# Crystals of three elements: calculated degrees of spin polarisation near the Fermi level

The following table reports calculated values of the degrees of spin polarisation near the Fermi level for 14 crystals of three elements, obtained at the vdW-DF-cx level in SIESTA. The structures had been optimised beforehand with PBE, a different method from that of the present calculations. Mean atomic masses are included for reference and follow from the formulas rather than from any calculation.

| crystal | degree of spin polarisation (%) | mean atomic mass (u) |
|---|---|---|
| Mn3Ru3Ge2 (Amm2) | 8.4 | 77 |
| Mn3Co3Ge2 (Amm2) | 9.0 | 61 |
| Mn3Ni3Ge2 (Amm2) | 9.2 | 61 |
| V6GaSi (Pm-3) | 11.0 | 50 |
| Cr3Fe3Sn2 (P-6m2) | 16.9 | 70 |
| BaMnSb2 (I4/mmm) | 17.2 | 109 |
| LaMnO3 (cubic perovskite) | 25.8 | 48 |
| FeCoB2 (Amm2) | 34.4 | 34 |
| YFe2B2 (I4/mmm) | 43.1 | 44 |
| AlCoCu2 (Cmmm) | 47.3 | 53 |
| CoNiPt (P2/m) | 61.2 | 104 |
| Co2Cu2Ag (R3m) | 67.8 | 71 |
| CoNi3Pd2 (Amm2) | 76.6 | 75 |
| BaVS3 (P6_3/mmc) | 81.9 | 57 |

The highest degree of spin polarisation near the Fermi level in the set belongs to BaVS3 (81.9 %), and the lowest to Mn3Ru3Ge2 (8.4 %). The degrees of spin polarisation near the Fermi level do not follow the mean atomic masses in any recognisable way across these crystals. For the 3 crystals that contain germanium, the mean degree of spin polarisation near the Fermi level comes to 8.9 %, and for the remaining crystals to 43.9 %.